This table gives calculated values of the substitution energy and change in volume per atom for 9 gold-doped crystals. All values come from PET-OMat-S calculations run in UPET 0.3.1.

```
crystal     crystal structure                      defect  substitution energy (eV)  change in volume (%)
PbF2                     Pnma  Au-doped, cell of 24 atoms                     5.001                  -0.4
MgSe              zinc blende  Au-doped, cell of 54 atoms                     3.006                   0.2
Zr2Rh                  I4/mcm  Au-doped, cell of 24 atoms                     0.430                   0.2
AlPd                    P2_13  Au-doped, cell of 32 atoms                     0.875                   0.7
SrPt2             cubic Laves  Au-doped, cell of 24 atoms                     0.460                   0.8
TaAlCoRu                 P4mm  Au-doped, cell of 32 atoms                     1.606                   1.0
SrCu2O3                  Cmmm  Au-doped, cell of 36 atoms                     1.502                   1.5
Co2NiRuSi8             P4/mmm  Au-doped, cell of 24 atoms                     1.619                   3.3
MgSiN2                   R-3m  Au-doped, cell of 28 atoms                     6.535                   4.0
```

The substitution energy ranges from 0.430 eV for Au-doped Zr2Rh to 6.535 eV for Au-doped MgSiN2. In this table, the substitution energy and the change in volume per atom show no clear relation. Compare Au-doped TaAlCoRu and Au-doped Co2NiRuSi8. Their substitution energy is almost equal, at 1.606 eV and 1.619 eV, while the change in volume per atom is 1.0 % for Au-doped TaAlCoRu and 3.3 % for Au-doped Co2NiRuSi8. Each defect is neutral. Atoms added or removed are exchanged with the pure elements, and the energies are given on that basis.